Films that contain aluminium, with work function, density of states near the Fermi level and mean nearest-neighbour distance

The table lists work function, density of states near the Fermi level and mean nearest-neighbour distance for 20 films that contain aluminium. All values were calculated with PBEsol in VASP.

| crystal | crystal structure | film | work function (eV) | DOS within 0.2 eV of the Fermi level (states/eV per atom) | mean nearest-neighbour distance (Å) |
|---|---|---|---|---|---|
| ZrAlC2(110) | P4/mmm | 11.4 Å | 4.1 | 0.616 | 2.19 |
| Al3Ni2Rh(001) | C2/m | 12.4 Å | 4.9 | 0.523 | 2.46 |
| Al3Cu2(101) | I4/mmm | 5.4 Å | 4.4 | 0.482 | 2.49 |
| MgAl2Cu(001) | Cmcm | 14.1 Å | 4.3 | 0.377 | 2.53 |
| Al5Ni7Pt2(110) | – | 14 Å, Pt at the surface | 5.3 | 0.560 | 2.43 |
| TiAl(100) | P4/nmm | 9.8 Å | 3.5 | 0.949 | 2.71 |
| Y2Al3AsP(001) | – | 14 Å, P at the surface | 3.5 | 0.337 | 2.66 |
| Al6Co(100) | I4/mmm | 5.6 Å | 4.2 | 0.498 | 2.57 |
| AlAuHg(001) | – | 9 Å, Hg at the surface | 4.6 | 0.384 | 2.80 |
| La2Al3Au3(0001) | – | 9 Å, Au at the surface | 3.6 | 0.644 | 2.80 |
| AlGaNi2(110) | – | 8 Å, Ga at the surface | 4.8 | 0.521 | 2.44 |
| Al3Ni(11-20) | R-3m | 5.6 Å | 4.3 | 0.466 | 2.47 |
| AlIn2As3(001) | – | 8 Å, In at the surface | 4.4 | 0.406 | 2.63 |
| Al2Cu3(001) | – | 8 Å, Al at the surface | 4.4 | 0.340 | 2.47 |
| AlAg4(10-11) | R-3m | 5.0 Å | 4.4 | 0.307 | 2.68 |
| Al4CuPt(101) | P4/mmm | 6.7 Å | 4.3 | 0.335 | 2.46 |
| LuYMgAl(110) | F-43m | 5.1 Å | 3.7 | 1.416 | 3.02 |
| Mg3Sc3Al2(111) | – | 10 Å, Mg at the surface | 4.0 | 1.010 | 3.01 |
| Al2InNi2(0001) | – | 10 Å, In at the surface | 4.0 | 0.356 | 2.45 |
| Al2In3Ni5(10-10) | – | 8 Å, Al at the surface | 4.5 | 0.560 | 2.51 |

- The highest density of states near the Fermi level is found for LuYMgAl(110) (1.416 states/eV per atom), the lowest for AlAg4(10-11) (0.307 states/eV per atom).
- No clear relation between the mean nearest-neighbour distance and the density of states near the Fermi level is seen in this table.
- TiAl(100) and AlAg4(10-11) have nearly the same mean nearest-neighbour distance (2.71 Å and 2.68 Å), but their density of states near the Fermi level differs clearly: 0.949 states/eV per atom against 0.307 states/eV per atom.
- A mean density of states near the Fermi level of 0.934 states/eV per atom is found for the 3 crystals that contain magnesium, against 0.487 states/eV per atom for the rest.